### Distance to the site's neighbours, density of states near the Fermi level and change in volume per atom of point defects in crystals that contain strontium

The table covers 9 point defects in crystals that contain strontium. Each row gives the distance to the site's neighbours, density of states near the Fermi level and change in volume per atom as calculated with PBEsol in GPAW 26.7.0.

```
crystal,crystal structure,defect,mean distance to neighbours (Å),DOS within 0.4 eV of the Fermi level (states/eV per atom),change in volume (%)
SrPd5,P6/mmm,25% La,3.32,0.81,-0.187
SrGa2,P6/mmm,"Ta-doped, cell of 24 atoms",3.04,0.44,-10.308
Sr2Sc2As2C,P-6m2,"Ba-doped, cell of 28 atoms",3.05,0.40,0.903
SrCuP,P6_3/mmc,"S-doped, cell of 24 atoms",2.43,0.31,0.006
SrAl4,I4/mmm,"Ba-doped, cell of 25 atoms",3.50,0.29,1.097
SrPtGe3,I4mm,11.1% Ca,3.38,0.32,-0.320
SrAl2Ga2,C2/m,25% La,3.42,0.31,-1.126
SrCu2Sb2,P4/nmm,25% Bi,2.70,0.30,2.309
SrMg2,P6_3/mmc,25% Zr,3.60,0.93,-8.779
```

There is a tendency for the change in volume per atom to be smaller where the density of states near the Fermi level is higher. Compare Ba-doped Sr2Sc2As2C with SrAl2Ga2 with 25% La: at 0.40 states/eV per atom against 0.31 states/eV per atom, the density of states near the Fermi level of Ba-doped Sr2Sc2As2C is higher, while its change in volume per atom of 0.903 % is larger than the -1.126 % of SrAl2Ga2 with 25% La. SrCu2Sb2 with 25% Bi has the largest change in volume per atom in the table at 2.309 %, and Ta-doped SrGa2 the smallest change in volume per atom at -10.308 %.